Using the unnamed code with r2SCAN, we calculated the gap between filled and empty levels and defect formation energy of 8 point defects in crystals that contain oxygen. The table summarizes the values.

```
crystal,crystal structure,defect,gap between filled and empty levels (eV),defect formation energy (eV)
MgIn2O4,spinel,"Mg vacancy, cell of 27 atoms",0.30,9.5
Si2GeO6,C2,"Ge-on-Si antisite, cell of 36 atoms",5.33,3.8
MgZnO2,R-3m,"Mg-on-Zn antisite, cell of 52 atoms",3.49,-2.9
Zn2BiSbO6,R-3,"Zn vacancy, cell of 39 atoms",0.00,4.9
ScAlIn2O4,P-3m1,"Al-on-Sc antisite, cell of 32 atoms",0.00,1.3
BaAg2O2,I4_1/amd,"Ag vacancy, cell of 29 atoms",0.00,1.4
GaCuO2,P6_3/mmc,"Cu vacancy, cell of 31 atoms",0.00,1.2
ZrO2,P2_1/c,"Zr vacancy, cell of 23 atoms",0.11,17.3
```

There is no clear connection between the gap between filled and empty levels and the defect formation energy of these crystals. The defects are neutral, and their energies are given for atoms exchanged with the pure elements.